**Computed volume per atom, refractive index at 589 nm and band gap for crystals that contain titanium**

The table brings together 11 crystals that contain titanium and their volume per atom, refractive index at 589 nm and band gap, every figure the result of a calculation with HSE06, run in VASP.

| crystal | structure | volume per atom (Å³) | refractive index at 589 nm | band gap (eV) |
|---|---|---|---|---|
| TiSnO3 | P4mm | 13.392 | 2.38 | 2.23 |
| Ti2SnPbO6 | I4mm | 13.518 | 2.33 | 2.40 |
| TiGeO3 | cubic perovskite | 11.332 | 2.74 | 3.17 |
| PbTiO3 | P4mm | 13.503 | 2.29 | 3.20 |
| SrTiO3 | cubic perovskite | 11.845 | 2.22 | 3.33 |
| BaTiO3 | P4mm | 12.873 | 2.22 | 3.35 |
| SrCaTi2O6 | P4/mmm | 11.608 | 2.21 | 3.36 |
| CaTiO3 | cubic perovskite | 11.372 | 2.20 | 3.40 |
| TiO2 | I4_1/amd | 11.326 | 2.27 | 3.71 |
| Ba2HfTiO6 | Fm-3m | 13.423 | 2.13 | 4.00 |
| TiGeO4 | I-4 | 21.485 | 1.56 | 6.21 |

On the whole, crystals with a higher refractive index at 589 nm have a smaller band gap, though the rule is not strict. The trend is not without exceptions. The refractive index at 589 nm of TiO2 is higher than that of SrCaTi2O6, 2.27 compared with 2.21, but the band gap of TiO2 is larger: 3.71 eV against 3.36 eV.

It is worth remembering that such calculations say nothing about whether every one of these crystals can be synthesised. Some are known only as predictions.